Screening of crystals of space group P4/mmm that contain cadmium: densities

Calculations with PBEsol in VASP provided the densities of 12 crystals of space group P4/mmm that contain cadmium, which are presented in the following table. The mean atomic mass given in the table is not a calculated quantity. It follows directly from the chemical formula.

| crystal | density (g/cm³) | mean atomic mass (u) |
|---|---|---|
| Mg6ZnCdO8 | 4.67 | 28.23 |
| Mg2CdSnSe4 | 5.47 | 74.45 |
| MgCd | 5.52 | 68.36 |
| Mg2CdSnO4 | 5.69 | 42.97 |
| Cd2AgH3O | 6.37 | 50.24 |
| BaCdO2 | 6.84 | 70.43 |
| CdCoO3 | 7.11 | 43.87 |
| CdPb3Te4 | 8.09 | 155.55 |
| Y2CdHg | 8.21 | 122.70 |
| CaHfCd6 | 8.54 | 111.63 |
| ZnCdPt2 | 15.39 | 141.99 |
| LiCdAu6 | 16.18 | 162.65 |

- The highest density in the table belongs to LiCdAu6, with 16.18 g/cm³. At the other end of the range lies Mg6ZnCdO8, with 4.67 g/cm³.
- A positive relation between density and mean atomic mass is apparent. Crystals whose density is higher generally have a higher mean atomic mass, though not in every case.
- One departure from the trend concerns CdCoO3 and Mg2CdSnSe4. With 7.11 g/cm³ against 5.47 g/cm³, CdCoO3 has the higher density, but its mean atomic mass (43.87 u) is lower than that of Mg2CdSnSe4 (74.45 u).
- Although the atoms of Mg2CdSnSe4 are heavier, it is the less dense of the two. This follows from the volume per atom, which is 22.6 Å³ for Mg2CdSnSe4 against 10.2 Å³ for CdCoO3.
- Averaged over the 4 crystals that contain magnesium, the density is 5.34 g/cm³. The remaining crystals average 9.59 g/cm³.